This table gives calculated values of volume per atom, net spin moment per atom and formation energy for 6 crystals that contain vanadium. The calculations were done with PBE+U in VASP 6.6.1. The mean atomic mass is fixed by the formula alone, so it does not depend on the calculations.

| crystal | structure | volume per atom (Å³) | net moment per atom (μB) | formation energy (eV/atom) | mean atomic mass (u) |
|---|---|---|---|---|---|
| Mg4V6O13 | C2 | 10.83 | 0.000 | -2.52 | 26.6 |
| NaLi2VF8 | Cmcm | 13.61 | 0.000 | -2.95 | 20.0 |
| BaCa2V2O7 | Cmcm | 12.75 | 0.000 | -2.98 | 35.9 |
| VPb7Bi2O12 | C2 | 21.72 | 0.045 | -1.53 | 96.0 |
| VTl5F9 | Pmc2_1 | 20.53 | 0.067 | -2.42 | 82.9 |
| MgVCrO5 | C2/c | 11.37 | 0.375 | -2.32 | 25.9 |

Broadly speaking, where the formation energy is higher, the net spin moment per atom is larger as well. Compared with VTl5F9, VPb7Bi2O12 has the higher formation energy (-1.53 eV/atom against -2.42 eV/atom), yet its net spin moment per atom of 0.045 μB is smaller than the 0.067 μB of VTl5F9. Whether every one of these crystals can be made is not something these calculations reveal, and some exist only on paper.